# Table of band gap and effective hole mass for crystals that contain barium

Each row is one of 6 crystals that contain barium. The columns hold band gap and effective hole mass. The values come from SCAN calculations run in VASP. The input structures had been relaxed with r2SCAN.

| crystal | band gap (eV) | hole mass (mₑ) |
|---|---|---|
| BaTiFe2O6 (R3) | 1.5 | 1.75 |
| Ba2Bi2O5 (P2_1/c) | 2.2 | 1.46 |
| BaLi2Ta2O7 (I4/mmm) | 2.6 | 1.47 |
| BaTiO3 (I4/m) | 2.9 | 2.24 |
| BaZrO3 (I4/m) | 3.7 | 2.27 |
| Ba3SrTa2O9 (P6_3/mmc) | 4.4 | 2.63 |

The band gap ranges from 1.5 eV for BaTiFe2O6 to 4.4 eV for Ba3SrTa2O9. Crystals with a larger effective hole mass mostly have a larger band gap as well. BaTiFe2O6 and Ba2Bi2O5 run against this tendency. The effective hole mass of BaTiFe2O6 is larger, at 1.75 mₑ against 1.46 mₑ. Yet its band gap is smaller, at 1.5 eV against 2.2 eV.